Calculated ionisation energy and minimum direct gap for films that contain silicon

Calculations with SCAN in GPAW were carried out for 7 films that contain silicon. The table lists the resulting ionisation energy and minimum direct gap. The crystal structures had been relaxed with PBEsol beforehand.

```
crystal	crystal structure	film	ionisation energy (eV)	minimum direct gap (eV)
SiGeO4(100)	P-42_1m	8.6 Å	8.87	3.571
SiO2(0001)	P3_221	16.4 Å	8.71	4.485
Si2Ge(11-20)	P-3m1	3.9 Å, H-capped	5.24	2.336
SiC(10-10)	wurtzite	13.3 Å, H-capped	5.15	3.385
Si3Ge4C(010)	Cm	3.8 Å	5.14	0.752
Si5Sn(11-20)	P3m1	5.9 Å, H-capped	5.03	1.718
CsSi(001)	Cmcm	7.8 Å	2.32	0.415
```

The minimum direct gap was largest for SiO2(0001) (4.485 eV) and smallest for CsSi(001) (0.415 eV). A higher ionisation energy mostly went together with a larger minimum direct gap.

SiGeO4(100) and SiO2(0001) went against this trend. SiGeO4(100) had the higher ionisation energy of the two (8.87 eV against 8.71 eV), yet its minimum direct gap was smaller: 3.571 eV against 4.485 eV. SiC(10-10) and Si3Ge4C(010) had nearly the same ionisation energy (5.15 eV and 5.14 eV) but clearly different minimum direct gap: 3.385 eV against 0.752 eV.